### Longitudinal speed of sound and minimum optical phonon frequency across a set of crystals that contain silicon

Here we collect 10 crystals that contain silicon and list their longitudinal speed of sound and minimum optical phonon frequency. All values were calculated with rigid-ion Morse, using LAMMPS.

| crystal | longitudinal speed of sound (km/s) | min. optical phonon at Γ (cm⁻¹) |
|---|---|---|
| TiSiO4 (P2_1) | 4.50 | 48.72 |
| SnSiO4 (F-43m) | 7.05 | 76.62 |
| Mg3ZnSi2O8 (Pmc2_1) | 7.34 | 48.20 |
| SnSiO4 (Pnc2) | 7.57 | 170.75 |
| ZrSiO4 (F-43m) | 7.91 | 75.08 |
| SiO2 (P6_222) | 8.26 | -76.57 |
| SiGe2SnO8 (Immm) | 8.67 | -165.26 |
| TiSiO4 (Pmma) | 8.88 | -56.82 |
| Ca2SiGeO6 (Fm-3m) | 9.10 | -54.69 |
| SiGeO4 (Cmmm) | 9.82 | 189.10 |

For this set of crystals, minimum optical phonon frequency and longitudinal speed of sound appear to be unrelated. With 48.72 cm⁻¹ and 48.20 cm⁻¹, TiSiO4 (P2_1) and Mg3ZnSi2O8 are almost equal in minimum optical phonon frequency, yet the longitudinal speed of sound is 4.50 km/s for TiSiO4 (P2_1) and 7.34 km/s for Mg3ZnSi2O8.

In the table of phonon frequencies, a negative value stands for an imaginary frequency. An imaginary frequency tells us that the structure is not stable in this form.